# The electron affinity, ionisation energy and minimum direct gap of films that contain indium

The table below lists the electron affinity, ionisation energy and minimum direct gap of 15 films that contain indium, calculated with PBE in CP2K 2026.2. Structural relaxation preceded these calculations and was performed with r2SCAN.

```
crystal            crystal structure    film  electron affinity (eV)  ionisation energy (eV)  minimum direct gap (eV)
In2O3(0001)                     R-3c   9.7 Å                   4.992                   6.416                    1.424
InAgS2(110)                    I-42d   6.3 Å                   4.255                   5.848                    1.593
InAgSe2(110)                   I-42d  10.7 Å                   4.611                   5.644                    1.032
ScIn2N3(100)                  Cmc2_1  16.0 Å                   4.239                   5.455                    1.379
In2AsP(11-20)                    R3m   4.2 Å                   3.598                   5.341                    1.801
Ga2InAs3(010)                 Cmc2_1   7.1 Å                   3.866                   4.955                    1.089
GaIn3Te4(100)                  I-42m   4.1 Å                   4.283                   4.941                    0.733
AlIn2As3(100)                  I-4m2  10.5 Å                   4.137                   4.939                    0.894
GaInSb2(11-20)                   R3m   4.5 Å                   3.815                   4.873                    1.338
GaIn2Sb2As(11-20)               P3m1   6.6 Å                   4.418                   4.702                    0.574
AlGaIn3Sb5(11-20)                R3m   9.0 Å                   3.793                   4.582                    0.947
YSc2In3N6(100)                  C2/m   7.0 Å                   3.067                   4.261                    1.667
YGaIn2N4(010)                     Cm   3.6 Å                   2.676                   4.158                    1.482
ScInN2(010)                     Pmmn   6.9 Å                   2.820                   4.093                    1.761
YScInN3(010)                    Imm2   9.5 Å                   2.573                   3.823                    1.421
```

The ionisation energy ranges from 3.823 eV for YScInN3(010) to 6.416 eV for In2O3(0001). The electron affinity and the ionisation energy tend to rise together: where the electron affinity is larger, the ionisation energy is mostly higher too. The trend does not hold for GaIn2Sb2As(11-20) and In2AsP(11-20). Although the electron affinity of GaIn2Sb2As(11-20) is larger, at 4.418 eV compared with 3.598 eV, its ionisation energy is lower: 4.702 eV against 5.341 eV. A mean ionisation energy of 4.081 eV is found for the 3 crystals that contain yttrium, compared with 5.149 eV for the rest.